## Calculated density of states near the Fermi level and maximum shift of a host atom across point defects in crystals that contain silver

We compute the density of states near the Fermi level and maximum shift of a host atom of 9 point defects in crystals that contain silver with PBEsol, using VASP, and collect the results in the table.

| crystal | crystal structure | defect | DOS within 0.4 eV of the Fermi level (states/eV per atom) | max. shift of a host atom (Å) |
|---|---|---|---|---|
| MgZnAg6 | P4/mmm | Mg interstitial, cell of 33 atoms | 0.270 | 2.82 |
| YAgAu4 | F-43m | Y-on-Au antisite, cell of 24 atoms | 0.420 | 0.96 |
| Sc2TiAgN4 | P-6m2 | Ti-on-Ag antisite, cell of 32 atoms | 0.166 | 0.23 |
| MgAg | R-3m | C interstitial, cell of 33 atoms | 0.303 | 0.16 |
| Ti2Ag2SiGe | Pmn2_1 | Si-on-Ag antisite (next to 2 Ag, 3 Ge, 1 Si and 6 Ti), cell of 24 atoms | 0.633 | 0.15 |
| Li3Ag | Fm-3m | Ag-on-Li antisite (next to 8 Li), cell of 32 atoms | 0.366 | 0.06 |
| AgW3 | Cu3Au type | H interstitial, cell of 33 atoms | 0.541 | 0.05 |
| ZrAg | R-3m | Ag-on-Zr antisite, cell of 32 atoms | 0.860 | 0.05 |
| Ta3Ag | Pm-3n | Ta-on-Ag antisite, cell of 32 atoms | 0.998 | 0.02 |

A higher density of states near the Fermi level tends to go with a smaller maximum shift of a host atom in this set. An exception is the Y-on-Au antisite in YAgAu4, whose density of states near the Fermi level of 0.420 states/eV per atom is higher than that of the C interstitial in MgAg (0.303 states/eV per atom), while its maximum shift of a host atom, 0.96 Å, is larger than that of the C interstitial in MgAg, 0.16 Å. At 2.82 Å, the maximum shift of a host atom of the Mg interstitial in MgZnAg6 exceeds that of every other crystal here, and at 0.02 Å, the maximum shift of a host atom of the Ta-on-Ag antisite in Ta3Ag falls below all the rest.